### Band gaps of crystals of three elements: calculated values

The table lists the band gaps of 8 crystals of three elements, calculated with rSCAN in VASP 6.6.1. Structures: relaxed in advance with r2SCAN+D3(BJ), not with the method used for these values. The mean atomic mass is not a calculated result. It follows from the chemical formula.

```
crystal  structure  mean atomic mass (u)  band gap (eV)
VGe2Sb        P3m1                    79          0.000
NbGe2Sb       P3m1                    90          0.000
TaGe2Sb       P3m1                   112          0.000
TaWSe4       P-3m1                   113          0.000
Hf2TiS6       C2/m                    66          0.683
HfSeS       P2_1/m                    97          1.034
Al2SeS       P-6m2                    41          1.626
NbCl3O    P4_2/mnm                    43          2.708
```

Averaged over the 3 crystals that contain germanium, the band gap is 0.000 eV. Over the remaining crystals it is 1.210 eV. Sorting by band gap shows a tendency: a larger band gap is usually paired with a lower mean atomic mass. One exception is HfSeS against VGe2Sb: HfSeS has the larger band gap (1.034 eV against 0.000 eV), yet its mean atomic mass is higher (97 u against 79 u).